**A table of electron affinity, surface energy, band gap and mean nearest-neighbour distance for films that contain tin**

Below are the electron affinity, surface energy, band gap and mean nearest-neighbour distance of 8 films that contain tin. None of these numbers comes from experiment. They were all calculated in the unnamed code at the PBE level.

| crystal | crystal structure | film | electron affinity (eV) | surface energy (J/m²) | band gap (eV) | mean nearest-neighbour distance (Å) |
|---|---|---|---|---|---|---|
| Tl2SnCl6(111) | Fm-3m | 11.9 Å | 4.7 | 0.0 | 2.62 | 2.66 |
| SnPb4Te2S3(010) | I4mm | 12.5 Å | 3.5 | 0.0 | 0.49 | 2.86 |
| Sn4PbTe4Se(110) | I4mm | 9.6 Å | 3.9 | 0.1 | 0.52 | 2.98 |
| Rb2SnO2(100) | P2_12_12_1 | 8.8 Å | 0.8 | 0.2 | 1.75 | 2.34 |
| Sn4PbTe2S3(11-20) | R3m | 6.5 Å | 3.9 | 0.3 | 0.51 | 2.70 |
| SnO2(0001) | P3_221 | 10.6 Å | 5.7 | 0.5 | 1.78 | 1.96 |
| NaSnP(11-20) | P6_3mc | 5.9 Å | 3.2 | 0.5 | 0.99 | 2.65 |
| CdSn2O3(100) | C2/m | 4.6 Å | 3.4 | 0.6 | 1.00 | 2.11 |

Which crystal has the largest band gap? It is Tl2SnCl6(111), at 2.62 eV. The smallest belongs to SnPb4Te2S3(010), at 0.49 eV. The mean nearest-neighbour distance and the band gap tend to move in opposite directions in this table. A crystal with a larger mean nearest-neighbour distance will most often have a smaller band gap. A few may break the pattern. Not every pair follows the trend. For Tl2SnCl6(111) the mean nearest-neighbour distance is 2.66 Å and the band gap is 2.62 eV. For CdSn2O3(100) they are 2.11 Å and 1.00 eV. So Tl2SnCl6(111) has the larger mean nearest-neighbour distance, but its band gap is larger. Look at one pair: Tl2SnCl6(111) and Sn4PbTe2S3(11-20). The mean nearest-neighbour distance hardly differs (2.66 Å, 2.70 Å). The band gap differs a good deal (2.62 eV, 0.51 eV).